### Crystals of space group I4/mmm that contain oxygen: calculated minimum optical phonon frequency, mean nearest-neighbour distance, band gap and maximum zone-centre phonon frequency without LO shift

Calculations with LDA in CP2K 2026.2 provide the minimum optical phonon frequency, mean nearest-neighbour distance, band gap and maximum zone-centre phonon frequency without LO shift of the 6 crystals of space group I4/mmm that contain oxygen compiled below.

```
crystal   min. optical phonon at Γ (cm⁻¹)  mean nearest-neighbour distance (Å)  band gap (eV)  max. phonon at Γ, no LO shift (cm⁻¹)
Zr2N2O                             152.25                                2.020          1.518                                778.48
Ca4Sb2O                             82.09                                2.626          0.697                                379.37
Ca4Bi2O                             61.74                                2.651          0.653                                352.24
Y2BiO2                              64.28                                2.447          0.000                                559.36
Zn2Sn3O5                          -351.86                                2.056          0.000                                566.52
Sb2SeO2                            -62.90                                2.432          0.000                                432.95
```

Crystals with a higher minimum optical phonon frequency tend to have a larger band gap. Comparing Y2BiO2 with Ca4Bi2O gives a counterexample. The minimum optical phonon frequency of Y2BiO2 (64.28 cm⁻¹) exceeds that of Ca4Bi2O (61.74 cm⁻¹), while the band gap of Y2BiO2 (0.000 eV) is smaller than that of Ca4Bi2O (0.653 eV). Imaginary phonon frequencies are listed in the table as negative values. Each such entry indicates that the structure is not stable in this form.